This section collects mean nearest-neighbour distance and electron affinity for 9 films that contain carbon. The values are results of PBEsol calculations carried out with GPAW 26.7.0.

```
crystal         crystal structure   film  mean nearest-neighbour distance (Å)  electron affinity (eV)
SiC(100)                     Ama2  8.6 Å                                 1.73                     5.0
Si3GeC2(100)                 Imm2  9.4 Å                                 1.96                     4.8
Si2GeC(100)                Pmn2_1  6.7 Å                                 1.98                     4.6
SnGeSiC(11-20)                R3m  7.5 Å                                 2.05                     4.4
Si5Ge2C3(100)                  C2  7.6 Å                                 1.97                     4.3
Ga2CS(11-20)                  R3m  7.0 Å                                 2.06                     4.1
TiSiC2(11-20)              P6_3mc  8.1 Å                                 1.88                     3.7
HfC(110)              zinc blende  3.5 Å                                 2.06                     3.2
KC(100)                      Immm  9.3 Å                                 2.09                     0.8
```

Of all entries, SiC(100) shows the smallest mean nearest-neighbour distance, 1.73 Å, and KC(100) the largest, 2.09 Å. There is a general tendency for the electron affinity to be smaller in crystals whose mean nearest-neighbour distance is larger. Not every pair follows the rule. For Si2GeC(100) the mean nearest-neighbour distance is 1.98 Å and for TiSiC2(11-20) it is 1.88 Å, yet the electron affinity of Si2GeC(100) (4.6 eV) is larger than that of TiSiC2(11-20) (3.7 eV).